Below you will find effective electron mass and effective hole mass of 16 crystals of space group P3m1. The numbers come from mBJ calculations run in VASP. Before these calculations, the structures were relaxed with a different method, PBE. The mean atomic mass in the table is not a calculated result. It follows directly from the formula.

| crystal | electron mass (mₑ) | mean atomic mass (u) | hole mass (mₑ) |
|---|---|---|---|
| ZnPbTeSe | 0.411 | 120 | 0.6 |
| ZnHgTeSe | 0.086 | 118 | 0.2 |
| ZnCdTe2 | 0.156 | 108 | 0.4 |
| ZnHgSe2 | 0.108 | 106 | 0.3 |
| Zn2CdHgSe4 | 0.146 | 95 | 0.4 |
| Zn2TeSe | 0.197 | 84 | 0.4 |
| ZnHgS2 | 0.200 | 83 | 0.5 |
| ZnBeTeSe | 0.282 | 70 | 0.4 |
| BeCd2SeS2 | 0.250 | 63 | 0.5 |
| MgZnSe2 | 0.230 | 62 | 0.6 |
| Zn5HgS6 | 0.347 | 60 | 0.8 |
| ZnIn6GeN8 | 0.096 | 59 | 0.3 |
| HfSi3C4 | 0.544 | 39 | 0.5 |
| Al2GaN3 | 0.342 | 28 | 0.8 |
| Al7GaN8 | 0.371 | 23 | 0.9 |
| MgBeO2 | 0.677 | 16 | 3.2 |

The largest effective electron mass in the table belongs to MgBeO2, at 0.677 mₑ, and the smallest to ZnHgTeSe, at 0.086 mₑ. Sorting by effective electron mass mostly sorts by effective hole mass as well: crystals with a larger effective electron mass generally show a larger effective hole mass.

HfSi3C4 and Al2GaN3 are a case where it does not hold. HfSi3C4 has 0.544 mₑ for effective electron mass and Al2GaN3 has 0.342 mₑ, yet the effective hole mass of HfSi3C4 is smaller, at 0.5 mₑ against 0.8 mₑ. Another exception is ZnBeTeSe compared with ZnHgS2. ZnBeTeSe has the larger effective electron mass (0.282 mₑ against 0.200 mₑ), yet its effective hole mass of 0.4 mₑ is smaller than the 0.5 mₑ of ZnHgS2.